Table contents: distance to the site's neighbours, change in volume per atom and substitution energy of 16 scandium-doped crystals, from PET-OMat-S calculations performed with UPET.

```
crystal    crystal structure                      defect  mean distance to neighbours (Å)  change in volume (%)  substitution energy (eV)
AlN              zinc blende  Sc-doped, cell of 54 atoms                            2.048                 1.315                       0.4
TiGeO4               P-42_1m  Sc-doped, cell of 24 atoms                            2.080                 2.294                       1.2
GaInN2                  P3m1  Sc-doped, cell of 36 atoms                            2.083                -0.567                      -3.5
AlGaAg2O4              P-3m1  Sc-doped, cell of 32 atoms                            2.096                 2.925                      -0.9
BaSn2PbO6              I-42m  Sc-doped, cell of 30 atoms                            2.118                -0.158                      -3.9
Ba2ZrHfO6             P4/mmm  Sc-doped, cell of 40 atoms                            2.138                 0.115                       2.2
Y2Si2O7                 C2/m  Sc-doped, cell of 33 atoms                            2.149                -2.158                       0.5
TiSiC2                  P3m1  Sc-doped, cell of 36 atoms                            2.170                 1.266                       1.0
HfC                rock salt  Sc-doped, cell of 32 atoms                            2.345                 0.037                       1.2
CaAl2O4               P2_1/m  Sc-doped, cell of 28 atoms                            2.371                -1.762                       1.4
Ta5Si3              P6_3/mcm  Sc-doped, cell of 32 atoms                            2.661                 0.435                       0.1
ZnTe                wurtzite  Sc-doped, cell of 36 atoms                            2.810                 1.466                      -0.6
Nb                       bcc  Sc-doped, cell of 32 atoms                            2.944                 0.616                       0.7
Ti                       fcc  Sc-doped, cell of 27 atoms                            2.969                 1.643                       0.4
ZrMo2            cubic Laves  Sc-doped, cell of 24 atoms                            3.186                -0.148                       0.4
La3Al11                 Immm  Sc-doped, cell of 28 atoms                            3.313                -2.144                       0.9
```

No correlation between substitution energy and change in volume per atom can be identified from these values. The substitution energy of Sc-doped Ba2ZrHfO6, 2.2 eV, is the maximum of the set. The minimum, -3.9 eV, belongs to Sc-doped BaSn2PbO6. Only neutral defects are considered. Atoms added or removed are taken from or returned to the pure elements.